## Computed elastic constant C44 and minimum direct gap for crystals of two elements

Calculated elastic constant C44 and minimum direct gap for 7 crystals of two elements follow. Method: optPBE-vdW, program: VASP 6.6.1.

```
crystal	C44 (GPa)	minimum direct gap (eV)
MgO (rock salt)	146.31	4.732
BeO (rock salt)	296.33	8.428
CO (P2_13)	3.06	5.878
CO2 (P4_2/mnm)	7.92	6.835
BaO (rock salt)	34.75	2.162
CaO (rock salt)	74.40	4.088
SrO (rock salt)	53.37	3.475
```

Elastic constant C44 is highest for BeO, at 296.33 GPa, and lowest for CO, at 3.06 GPa. No clear link between elastic constant C44 and minimum direct gap appears in these data. Down the group, elastic constant C44 falls at each step: BeO 296.33 GPa, MgO 146.31 GPa, CaO 74.40 GPa, SrO 53.37 GPa, BaO 34.75 GPa.